The table below lists the outward shift of the neighbours and defect formation energy of 9 point defects in crystals that contain nickel, which we calculate with PET-OMat-S in UPET 0.3.1.

| crystal | crystal structure | defect | mean outward shift of neighbours (Å) | defect formation energy (eV) |
|---|---|---|---|---|
| TiBeNi2 | P4/mmm | Ni-on-Ti antisite, cell of 32 atoms | −0.06 | −0.2 |
| FeCo2NiB2 | Cm | Co-on-Ni antisite, cell of 36 atoms | 0.00 | −0.1 |
| NiS2 | Pa-3 | Ni-on-S antisite, cell of 24 atoms | 0.07 | 0.7 |
| NiCu | R-3m | Ni vacancy, cell of 31 atoms | −0.02 | 1.6 |
| NiW | P4/mmm | W vacancy, cell of 31 atoms | −0.03 | 1.8 |
| In2Ni6BiSb | Pmm2 | In vacancy (site 1 of 2), cell of 29 atoms | 0.11 | 2.4 |
| NiAs | NiAs type | As-on-Ni antisite, cell of 32 atoms | 0.12 | 2.6 |
| Ni2Si | Pnma | Si-on-Ni antisite (site 1 of 2), cell of 24 atoms | 0.00 | 3.2 |
| ZrNi5 | F-43m | Ni-on-Zr antisite, cell of 24 atoms | −0.04 | 4.1 |

The outward shift of the neighbours is largest for the As-on-Ni antisite in NiAs, at 0.12 Å, and smallest for the Ni-on-Ti antisite in TiBeNi2, at −0.06 Å. The table shows no clear relation between the outward shift of the neighbours and the defect formation energy. All defects here carry no charge. Their energies assume exchange of atoms with the pure elements.